### Computed values for crystals that contain tantalum: volume per atom, formation energy and density

Below, the volume per atom, formation energy and density of 8 crystals that contain tantalum are shown. These values were obtained from PET-OMAD-S calculations in UPET. The mean atomic mass is not a result of the calculations. It follows from the formula.

\begin{tabular}{lrrrrr}
\hline
crystal & structure & volume per atom (Å³) & mean atomic mass (u) & formation energy (eV/atom) & density (g/cm³) \\
\hline
LiTaSe3 & R-3c & 21.901 & 84.96 & -0.71 & 6.44 \\
Ta3Pb & Pm-3n & 18.645 & 187.51 & 0.25 & 16.70 \\
TaAlAg2 & Pccm & 16.663 & 105.92 & 0.05 & 10.56 \\
TaW & P2/m & 16.582 & 182.39 & -0.03 & 18.27 \\
TaNbAl2 & I4/mmm & 16.370 & 81.95 & -0.25 & 8.31 \\
ZrTaC2 & Pmm2 & 12.186 & 74.05 & -0.21 & 10.09 \\
ZrTa3Nb4N8 & P3m1 & 10.586 & 69.86 & -1.39 & 10.96 \\
TaW3C4 & Pm-3m & 10.438 & 97.56 & 0.00 & 15.52 \\
\hline
\end{tabular}

- The formation energy ranges from -1.39 eV/atom for ZrTa3Nb4N8 to 0.25 eV/atom for Ta3Pb.
- Crystals with a higher formation energy mostly have a higher mean atomic mass as well. This is a tendency, not a strict rule.
- One exception is ZrTaC2 compared with LiTaSe3: ZrTaC2 has the higher formation energy of the two (-0.21 eV/atom against -0.71 eV/atom), yet its mean atomic mass is lower (74.05 u against 84.96 u).